The rows hold 7 crystals that contain hafnium. Their density, mean nearest-neighbour distance and formation energy are calculated values, obtained with HSE06 in the unnamed plane-wave code. The mean atomic mass was not computed. It is read off the chemical formula.

```
crystal            density (g/cm³)  mean nearest-neighbour distance (Å)  formation energy (eV/atom)  mean atomic mass (u)
ScHfTaO6 (P4_2nm)             7.65                                 2.01                      -3.420                    56
Mg2HfTiO6 (R3)                5.70                                 1.97                      -3.170                    37
KBaHf2O6 (Fm-3m)              7.23                                 2.26                      -2.918                    63
ZrHfTiN3 (Imm2)               9.04                                 2.20                      -1.776                    60
HfTiN2 (R-3m)                10.07                                 2.17                      -1.765                    64
Hf2TiC3 (I4/mmm)             10.40                                 2.21                      -0.985                    73
Hf5NbB4 (P4/m)               11.95                                 2.28                      -0.506                   103
```

The largest mean nearest-neighbour distance belongs to Hf5NbB4 (2.28 Å), and the smallest mean nearest-neighbour distance to Mg2HfTiO6 (1.97 Å). Sort the rows by mean nearest-neighbour distance, and the mean atomic mass mostly rises along with it. Exceptions exist. Take KBaHf2O6: its mean nearest-neighbour distance, 2.26 Å, is larger than that of HfTiN2, 2.17 Å. Yet its mean atomic mass, 63 u, is lower than that of HfTiN2, 64 u.